The table below lists the elastic constant C11, Debye temperature and volume per atom of 11 crystals that contain aluminium, which I calculated with PBEsol in GPAW.

| crystal | C11 (GPa) | elastic Debye temperature (K) | volume per atom (Å³) |
|---|---|---|---|
| Y6AlGaC2 (Fm-3m) | 184.2 | 432 | 22.4 |
| Al2HgS4 (I-4) | 58.4 | 274 | 22.2 |
| Al2Ru (antifluorite) | 191.8 | 374 | 16.4 |
| ScAl3O6 (R3) | 410.3 | 867 | 9.3 |
| Ti2AlRu (P4/mmm) | 223.8 | 399 | 14.9 |
| AlIn2AsP2 (I-4m2) | 123.6 | 314 | 24.4 |
| Li2AlPd (F-43m) | 96.5 | 386 | 13.9 |
| AlTlAsP (P3m1) | 104.6 | 261 | 24.8 |
| AlCuO2 (R-3m) | 307.9 | 612 | 10.0 |
| NbAl2 (P6/mmm) | 197.3 | 465 | 16.0 |
| AlCuSe2 (I-42d) | 97.5 | 295 | 21.4 |

The elastic constant C11 ranges from 58.4 GPa for Al2HgS4 to 410.3 GPa for ScAl3O6. The Debye temperature and the elastic constant C11 mostly rise together in this table: a higher Debye temperature usually goes with a higher elastic constant C11. This does not hold for Li2AlPd and AlIn2AsP2. Although the Debye temperature of Li2AlPd is higher (386 K compared with 314 K), its elastic constant C11 of 96.5 GPa is lower than the 123.6 GPa of AlIn2AsP2.